Summary of distance to the site's neighbours and maximum gap near the Fermi level for point defects in crystals that contain silver

For 18 point defects in crystals that contain silver, the distance to the site's neighbours and maximum gap near the Fermi level were calculated with PBE, using VASP, and are summarised in the table.

| crystal | crystal structure | defect | mean distance to neighbours (Å) | max. gap near the Fermi level (eV) |
|---|---|---|---|---|
| Ag2BrCl | R-3m | 12.5% Zn, −1.5% biaxial strain in the (0001) plane | 2.8396 | 0.205 |
| AgSbTeSe | P3m1 | I-doped, −2% biaxial strain in the (0001) plane, cell of 36 atoms | 3.3015 | 0.293 |
| AgIO4 | I-42m | 25% Te, −1% biaxial strain in the (001) plane | 1.8615 | 0.314 |
| TlAgSe | Pnma | Sb-doped, cell of 24 atoms | 2.7799 | 0.348 |
| Cu5Ag3O4 | P2/m | Mg-doped, cell of 24 atoms | 1.9170 | 0.366 |
| CrAgSe2 | R3m | Cl-doped, cell of 28 atoms | 2.9853 | 0.399 |
| AgCl | rock salt | 25% S | 2.7502 | 0.402 |
| Na2CuAgO4 | P-1 | N-doped, cell of 24 atoms | 1.9152 | 0.599 |
| Ag3BrCl2 | Immm | Mg-doped, cell of 30 atoms | 2.6267 | 0.846 |
| Ag3BO3 | R-3c | Hg-doped, cell of 28 atoms | 2.4655 | 0.869 |
| Ag3SbSe3 | R3c | Cd-doped, cell of 28 atoms | 2.6052 | 0.887 |
| InAgO2 | R-3m | 25% Mg | 2.1465 | 0.908 |
| HfAg4S4 | I-42m | Se-doped, cell of 36 atoms | 2.6685 | 1.022 |
| LiAg3Cl4 | P-43m | 16.7% Mg | 2.4066 | 1.813 |
| Na4AgCl5 | Immm | Se-doped, cell of 30 atoms | 2.8076 | 2.153 |
| Li2Al3AgO6 | C2/m | Ga-doped, cell of 36 atoms | 2.0190 | 2.260 |
| Na3Ag2Cl5 | R-3m | Li-doped, cell of 30 atoms | 2.7012 | 2.659 |
| LaAgO2 | R-3m | Ce-doped, cell of 28 atoms | 2.3876 | 2.867 |

No clear relation between the distance to the site's neighbours and the maximum gap near the Fermi level is found in this table.